For 15 crystals that contain barium, the formation energy, volume per atom and maximum atomic spin moment were determined by calculation. The method was PBE+U and the code was VASP.

| crystal | formation energy (eV/atom) | volume per atom (Å³) | max. spin moment of an atom (μB) |
|---|---|---|---|
| Ba2GdInSe5 (Cmc2_1) | -1.90 | 31.0 | 6.9 |
| Ba4Co2Sb2O9 (Fmmm) | -2.15 | 17.5 | 2.3 |
| BaVI6O18 (P1) | -1.24 | 16.6 | 1.0 |
| Ba3GdRhO6 (R-3c) | -2.86 | 16.6 | 6.8 |
| BaNb2V2O11 (R-3m) | -2.88 | 16.4 | 0.0 |
| Ba4CoMoO8 (Cmmm) | -2.65 | 16.1 | 2.7 |
| CsBa2Co2F9 (R3m) | -3.23 | 15.8 | 2.8 |
| Ba3Co2O6 (I4/mmm) | -2.27 | 15.8 | 2.9 |
| Ba2MnGaO5 (Ima2) | -2.60 | 15.4 | 4.0 |
| KBa2Ni3O6 (Fmmm) | -1.70 | 15.2 | 1.0 |
| BaLuMn4O7 (Cc) | -2.53 | 14.5 | 4.5 |
| BaNi2B2O6 (I4/mcm) | -2.30 | 14.1 | 1.8 |
| BaVO3 (P1) | -2.88 | 13.6 | 1.8 |
| Ba3Ti2VO9 (C222_1) | -3.31 | 13.4 | 1.0 |
| BaCr3O6 (C2/m) | -2.43 | 11.8 | 2.9 |

For the crystals listed, knowledge of the maximum atomic spin moment gives little indication of the volume per atom. Despite an almost identical maximum atomic spin moment, at 6.9 μB for Ba2GdInSe5 and 6.8 μB for Ba3GdRhO6, the two crystals differ markedly in volume per atom: 31.0 Å³ against 16.6 Å³.

The synthesisability of all these crystals cannot be assessed from such calculations, and certain of them are known only as hypothetical structures.